**Results for crystals that contain chlorine: net spin moments per atom**

For 14 crystals that contain chlorine, the net spin moments per atom were calculated with PBEsol, using Quantum ESPRESSO, and the results are collected in the table. Unlike the other columns, the mean atomic mass needs no calculation. It is fixed by the chemical formula.

```
crystal       structure  net moment per atom (μB)  mean atomic mass (u)
Cs2MnTlCl6        Fm-3m                      0.40                 73.78
RbNiCl3        P6_3/mmc                      0.40                 50.10
MnZnCl2F2          Cmmm                      0.83                 38.20
Li6CoCl8          Fm-3m                      0.20                 25.61
Cu2NCl            P-6m2                      0.15                 44.14
Na2MnCl4           Pbam                      0.71                 34.67
RbKCu2Br3Cl3         Cm                      0.03                 59.77
Tl2OsBr3Cl3        Fmm2                      0.22                105.01
Cs2IrCl6          Fm-3m                      0.11                 74.53
Mg2FeCl6          Fm-3m                      0.04                 35.24
NaCoCl3            Cmcm                      0.60                 37.65
Fe2AsCl             R3m                      1.00                 55.52
Co2PCl             P3m1                      0.50                 46.07
K6MnCl8           Fm-3m                      0.33                 38.21
```

No crystal here exceeds Fe2AsCl in net spin moment per atom, which reaches 1.00 μB, and none falls below RbKCu2Br3Cl3, which comes to 0.03 μB. For this set of crystals, knowing the mean atomic mass says little about the net spin moment per atom. Although Na2MnCl4 (34.67 u) and Mg2FeCl6 (35.24 u) hardly differ in mean atomic mass, the net spin moment per atom is 0.71 μB for the first and 0.04 μB for the second.